**Calculated minimum optical phonon frequency and Young's modulus of crystals of space group Imm2**

Ran 11 crystals of space group Imm2 in UPET with PET-OMat-S. The table lists the resulting minimum optical phonon frequency and Young's modulus. Not computed: mean atomic mass. It is fixed by the formula.

| crystal | min. optical phonon at Γ (cm⁻¹) | mean atomic mass (u) | Young's modulus (GPa) |
|---|---|---|---|
| Ca2MgHgPd | 56.93 | 82.3 | 41 |
| MnPtTe2 | 44.79 | 126.3 | 47 |
| Al2In3Sb3P2 | 35.82 | 82.6 | 64 |
| In3AsP2 | 57.91 | 80.2 | 75 |
| LaSmNi2Rh2 | 83.72 | 102.1 | 106 |
| Lu3PdPt2Bi3 | 65.31 | 183.2 | 108 |
| Lu3CoPt2Bi3 | 70.15 | 177.9 | 123 |
| Si9Sn | 76.10 | 37.1 | 130 |
| Co3NiCu | 113.63 | 59.8 | 219 |
| V4Fe4N | 83.42 | 49.0 | 231 |
| HfTaNbC3 | 130.81 | 81.4 | 445 |

Most crystals here follow one pattern. The higher the Young's modulus, the higher the minimum optical phonon frequency. A few break it. Al2In3Sb3P2 and Ca2MgHgPd go against this. Young's modulus: 64 GPa for Al2In3Sb3P2, 41 GPa for Ca2MgHgPd. Minimum optical phonon frequency: 35.82 cm⁻¹ for Al2In3Sb3P2, 56.93 cm⁻¹ for Ca2MgHgPd. So Al2In3Sb3P2 has the higher Young's modulus but the lower minimum optical phonon frequency. HfTaNbC3 has the highest Young's modulus in the table, 445 GPa. Ca2MgHgPd has the lowest, 41 GPa. These calculations do not show whether all of these crystals can be made. Some exist only on paper.